Using VASP at the r2SCAN level, we calculated the density of states near the Fermi level, maximum atomic spin moment and work function of 10 films with (111) faces. The results are tabulated below. All structures were first relaxed with PBEsol and then used unchanged in the calculations.

| crystal | crystal structure | film | DOS within 0.2 eV of the Fermi level (states/eV per atom) | max. spin moment of an atom (μB) | work function (eV) |
|---|---|---|---|---|---|
| Fe(111) | – | 7 Å, Fe at the surface | 0.74 | 2.966 | 3.65 |
| Ni2Au3(111) | – | 12 Å, Ni at the surface | 0.49 | 0.944 | 4.86 |
| Fe3Pt(111) | Cu3Au type | 4.2 Å | 0.83 | 3.146 | 4.88 |
| Ni(111) | fcc | 12.0 Å | 1.16 | 0.799 | 4.90 |
| FePd3(111) | Cu3Au type | 8.8 Å | 0.61 | 3.492 | 4.94 |
| Co3Pt(111) | Cu3Au type | 6.2 Å | 0.98 | 2.022 | 5.02 |
| Fe3Ni(111) | Cu3Au type | 6.0 Å | 1.01 | 2.984 | 5.06 |
| FeNi3(111) | Cu3Au type | 8.1 Å | 0.58 | 3.161 | 5.07 |
| MnPt3(111) | – | 9 Å, Mn at the surface | 0.83 | 4.172 | 5.15 |
| FePt3(111) | Cu3Au type | 4.5 Å | 0.89 | 3.497 | 5.36 |

The largest maximum atomic spin moment in the table belongs to MnPt3(111), at 4.172 μB, and the smallest to Ni(111), at 0.799 μB. Crystals with a larger work function generally have a larger maximum atomic spin moment as well, although the trend is not without exceptions. The tendency does not hold for Ni(111) and Fe(111). The work function is 4.90 eV for Ni(111) and 3.65 eV for Fe(111), while the maximum atomic spin moment is 0.799 μB and 2.966 μB respectively, so the maximum atomic spin moment of Ni(111) is smaller. The 4 crystals that contain nickel have a mean maximum atomic spin moment of 1.972 μB, compared with 3.216 μB for the rest. For Ni(111), the work function is 4.90 eV and the maximum atomic spin moment 0.799 μB. For FePd3(111), the figures are 4.94 eV and 3.492 μB, so a similar work function comes with a clearly different maximum atomic spin moment.